## Minimum optical phonon frequency and bulk modulus of crystals that contain scandium

For each of 15 crystals that contain scandium, the table shows the minimum optical phonon frequency and bulk modulus. These figures were computed with MACE-MPA-0+D3(BJ), using MACE 0.3.16.

| crystal | structure | min. optical phonon at Γ (cm⁻¹) | bulk modulus (GPa) |
|---|---|---|---|
| Cs2ScCoBr6 | P-3m1 | 28.08 | 14 |
| ScSb3Te2Se4 | R3m | 20.27 | 31 |
| ScGaIn2Sb4 | P3m1 | 15.54 | 46 |
| Sc2Se3 | C2/m | 58.14 | 54 |
| ScIn3Cu4O8 | C2/m | 57.09 | 123 |
| LaScSi2O7 | C2 | 79.87 | 136 |
| Sc4ZnCdO8 | F-43m | 112.94 | 156 |
| ScIn3O6 | R3 | 128.27 | 163 |
| Lu2ScAlO6 | P-6m2 | 73.63 | 171 |
| ScGa2InO6 | P-3m1 | 94.73 | 173 |
| YScAl2O6 | P-3m1 | 122.55 | 181 |
| YSc2InN4 | R3m | 93.72 | 184 |
| ScZn2Al3O8 | Cm | 107.90 | 190 |
| ScAl2GaO6 | R3 | 190.59 | 211 |
| Sc2Al2InN5 | R3m | 104.74 | 221 |

Among these crystals, Sc2Al2InN5 has the highest bulk modulus (221 GPa) and Cs2ScCoBr6 the lowest bulk modulus (14 GPa). As a rule here, the bulk modulus is higher in crystals whose minimum optical phonon frequency is higher. Sc4ZnCdO8 and YSc2InN4 go against this. Although Sc4ZnCdO8 has the higher minimum optical phonon frequency of the two (112.94 cm⁻¹ and 93.72 cm⁻¹), its bulk modulus of 156 GPa is lower than the 184 GPa of YSc2InN4. The tendency also fails for ScIn3O6 and Sc2Al2InN5. With 128.27 cm⁻¹ against 104.74 cm⁻¹, ScIn3O6 has the higher minimum optical phonon frequency, but its bulk modulus is lower: 163 GPa compared with 221 GPa for Sc2Al2InN5. The mean bulk modulus is 195 GPa for the 5 crystals that contain aluminium and 108 GPa for all others.